### Maximum gap near the Fermi level and maximum shift of a host atom for a set of sulfur interstitials

Each of the 14 sulfur interstitials in the table was calculated with r2SCAN using VASP, and the columns give their maximum gap near the Fermi level and maximum shift of a host atom.

```
crystal     crystal structure                            defect  max. gap near the Fermi level (eV)  max. shift of a host atom (Å)
TiSn3SeS7                  Cm  S interstitial, cell of 25 atoms                                0.56                           1.06
Sn2Pb3S5                 C2/m  S interstitial, cell of 31 atoms                                0.66                           1.01
Pb5Se2S3                 R-3m  S interstitial, cell of 31 atoms                                0.79                           1.01
Cd2SeS                     Cm  S interstitial, cell of 37 atoms                                1.06                           1.14
CdS                  wurtzite  S interstitial, cell of 37 atoms                                1.14                           1.15
Cd6SeS5                    Cm  S interstitial, cell of 25 atoms                                1.18                           1.21
MgIn2S4                spinel  S interstitial, cell of 29 atoms                                1.24                           0.88
Zn2Cd2Se3S                 Pm  S interstitial, cell of 33 atoms                                1.48                           1.14
CdZnS2                  P-4m2  S interstitial, cell of 33 atoms                                1.62                           1.12
Zn3SeS2                  P3m1  S interstitial, cell of 25 atoms                                1.69                           1.37
MgCdS2                  I-42d  S interstitial, cell of 33 atoms                                2.03                           1.05
Sr4Se3S                 Pm-3m  S interstitial, cell of 33 atoms                                2.61                           1.00
RbLuS2                   R-3m  S interstitial, cell of 29 atoms                                2.73                           1.03
MgS                 rock salt  S interstitial, cell of 33 atoms                                3.10                           0.96
```

Between the maximum gap near the Fermi level and the maximum shift of a host atom there is no clear relation in this table. If we separate the 3 crystals that contain magnesium from the others, their mean maximum gap near the Fermi level is 2.12 eV against 1.41 eV.